Maximum zone-centre phonon frequency without LO shift and formation energy of crystals of space group Fm-3m

This table lists maximum zone-centre phonon frequency without LO shift and formation energy for 6 crystals of space group Fm-3m, all calculated with optB88-vdW in SIESTA 5.4.2.

```
crystal    max. phonon at Γ, no LO shift (cm⁻¹)  formation energy (eV/atom)
BaSrZr2O6                                811.87                       -3.72
Ba2TiPbO6                                701.61                       -2.75
Ba2ZrPbO6                                733.08                       -2.94
Sr2ScNbO6                                840.07                       -3.54
NbAlPb2O6                                786.26                       -2.57
BaSrHf2O6                                832.41                       -3.79
```

Crystals with a higher formation energy mostly have a lower maximum zone-centre phonon frequency without LO shift. Sr2ScNbO6 and BaSrZr2O6 don't follow the trend. The formation energy of Sr2ScNbO6 is -3.54 eV/atom, that of BaSrZr2O6 -3.72 eV/atom, yet Sr2ScNbO6 has the higher maximum zone-centre phonon frequency without LO shift: 840.07 cm⁻¹ against 811.87 cm⁻¹. The range of maximum zone-centre phonon frequency without LO shift runs from 701.61 cm⁻¹ for Ba2TiPbO6 up to 840.07 cm⁻¹ for Sr2ScNbO6.